Young's modulus, elastic constant C13, elastic constant C33 and lattice parameter a: values for crystals of space group P4/mmm that contain nitrogen

For each of 11 crystals of space group P4/mmm that contain nitrogen, the table records the Young's modulus, elastic constant C13, elastic constant C33 and lattice parameter a as calculated with SevenNet-l3i5 in SevenNet 0.13.0.

```
crystal,Young's modulus (GPa),C13 (GPa),C33 (GPa),a (Å)
HfV3N4,162,242.86,724,3.01
TiMoCN,304,134.38,671,3.06
Ti3NbN4,312,184.56,551,3.05
Cr2CN,167,196.04,451,2.92
CaTaNO2,276,88.75,422,4.00
TaPbNO2,261,107.09,399,4.05
Cr6PdRuN2,185,206.27,392,3.82
BaTaNO2,281,89.77,379,4.14
Mg3BN3,131,51.89,282,3.12
MnNi3N,140,34.63,202,3.71
NaAu2N,51,8.49,59,4.14
```

Crystals that contain tantalum, 3 in number, show a mean lattice parameter a of 4.06 Å, compared with 3.35 Å for the rest. There is a general tendency for the elastic constant C33 to be lower in crystals with a larger lattice parameter a. One exception is CaTaNO2: its lattice parameter a of 4.00 Å is larger than the 3.12 Å of Mg3BN3, but its elastic constant C33, 422 GPa, is higher than that of Mg3BN3, 282 GPa.